**A table of elastic constant C12 and Poisson's ratio for crystals of space group P3m1**

For 13 crystals of space group P3m1, the elastic constant C12 and Poisson's ratio were computed with PBE. The program used was VASP 6.6.1. The table summarises the results.

| crystal | C12 (GPa) | Poisson's ratio |
|---|---|---|
| YGaO3 | 90.1 | 0.2489 |
| GaAlP2 | 51.5 | 0.2494 |
| K2Sn2SbAs | 14.6 | 0.2496 |
| ScAlInN3 | 128.1 | 0.2558 |
| GaInP2 | 41.9 | 0.2574 |
| GaIn2P3 | 38.7 | 0.2646 |
| Al4Bi2SbP | 34.5 | 0.2759 |
| Zn2BeHgS4 | 46.7 | 0.3083 |
| ZnCdTe2 | 28.5 | 0.3134 |
| K2Mg2SbP | 22.3 | 0.3293 |
| MgZn2HgO4 | 83.0 | 0.3763 |
| ScAlP2 | 50.1 | 0.3828 |
| GdLuO3 | 144.3 | 0.3840 |

If we compare elastic constant C12 and Poisson's ratio, no consistent pattern emerges in this set.